Films with (110) faces that contain nitrogen: density of states near the Fermi level and mean nearest-neighbour distance

We calculated density of states near the Fermi level and mean nearest-neighbour distance for 17 films with (110) faces that contain nitrogen. The method was PBE. The program was CP2K. The results are listed below.

| crystal | crystal structure | film | DOS within 0.2 eV of the Fermi level (states/eV per atom) | mean nearest-neighbour distance (Å) |
|---|---|---|---|---|
| InN(110) | rock salt | 6.6 Å | 0.20 | 2.24 |
| ZrN(110) | rock salt | 4.8 Å | 0.59 | 2.24 |
| ZrInCN(110) | – | 9 Å, In at the surface | 0.22 | 2.22 |
| ZrHfN2(110) | P4/mmm | 9.1 Å | 0.41 | 2.21 |
| Zr2InTlC2N2(110) | – | 9 Å, Tl at the surface | 0.38 | 2.20 |
| ZrTiN2(110) | P4/mmm | 6.7 Å | 0.44 | 2.16 |
| Zr2AlInC2N2(110) | – | 9 Å, Al at the surface | 0.23 | 2.16 |
| HfNbCN(110) | P4/mmm | 4.5 Å | 0.43 | 2.15 |
| HfTiN2(110) | P4/mmm | 6.6 Å | 0.42 | 2.14 |
| HfTiCN(110) | P4/mmm | 4.5 Å | 0.33 | 2.14 |
| LuTiN2(110) | P4/mmm | 4.5 Å | 0.49 | 2.11 |
| Ti2CN(110) | P4/mmm | 4.2 Å | 0.39 | 2.07 |
| TiN(110) | rock salt | 4.5 Å | 0.54 | 2.06 |
| Ti2N(110) | I4_1/amd | 7.3 Å | 0.92 | 2.01 |
| WMoN(110) | I4_1md | 4.5 Å | 0.99 | 1.97 |
| V2N(110) | I4_1/amd | 5.6 Å | 1.05 | 1.91 |
| VN(110) | zinc blende | 10.8 Å | 0.84 | 1.87 |

A larger mean nearest-neighbour distance tends to go with a lower density of states near the Fermi level. ZrN(110) and HfTiCN(110) are one exception to this. The mean nearest-neighbour distance of ZrN(110) is larger (2.24 Å against 2.14 Å). Its density of states near the Fermi level is higher (0.59 states/eV per atom against 0.33 states/eV per atom). A further case runs against the tendency. For ZrTiN2(110), the mean nearest-neighbour distance is 2.16 Å, and for Ti2CN(110) it is 2.07 Å. The density of states near the Fermi level of ZrTiN2(110) is higher, at 0.44 states/eV per atom compared to 0.39 states/eV per atom for Ti2CN(110).